Calculations with SevenNet-0 in SevenNet 0.13.0 supplied the volume per atom and density for the 12 crystals of space group P-6m2 listed here. The mean atomic mass is included for reference. It depends only on the formula and not on any calculation.

| crystal | mean atomic mass (u) | volume per atom (Å³) | density (g/cm³) |
|---|---|---|---|
| MnZnCrAl9 | 34.60 | 15.3 | 3.76 |
| Mn3Al3Co2 | 45.45 | 13.4 | 5.61 |
| Mg5ZnO6 | 23.57 | 11.4 | 3.43 |
| Mn3Al3Ir2 | 78.78 | 15.5 | 8.43 |
| HgPb5Se2S4 | 126.90 | 34.0 | 6.19 |
| Pd2BiSb | 135.90 | 22.3 | 10.11 |
| ZrNbN2 | 53.04 | 11.5 | 7.69 |
| LiFe6P4 | 42.36 | 11.1 | 6.33 |
| Mn3Al3Rh2 | 56.45 | 15.4 | 6.08 |
| Co3Cu5Ru2 | 69.67 | 12.1 | 9.56 |
| YGaFe3Bi | 89.19 | 17.8 | 8.33 |
| RhRu3 | 101.53 | 14.0 | 12.01 |

Read row by row, the table suggests that the mean atomic mass mostly follows the density upward. The trend fails for Co3Cu5Ru2 against HgPb5Se2S4: Co3Cu5Ru2 leads in density (9.56 g/cm³ against 6.19 g/cm³), but its mean atomic mass is lower (69.67 u against 126.90 u). Although the atoms of HgPb5Se2S4 are heavier, it is the less dense of the two because they take up more room, with a volume per atom of 34.0 Å³ against 12.1 Å³ for Co3Cu5Ru2. A close match in density does not guarantee a close match in mean atomic mass. HgPb5Se2S4 and Mn3Al3Rh2 lie at 6.19 g/cm³ and 6.08 g/cm³ in the one, yet at 126.90 u and 56.45 u in the other. Among these crystals, RhRu3 has the highest density, at 12.01 g/cm³, and Mg5ZnO6 the lowest, at 3.43 g/cm³.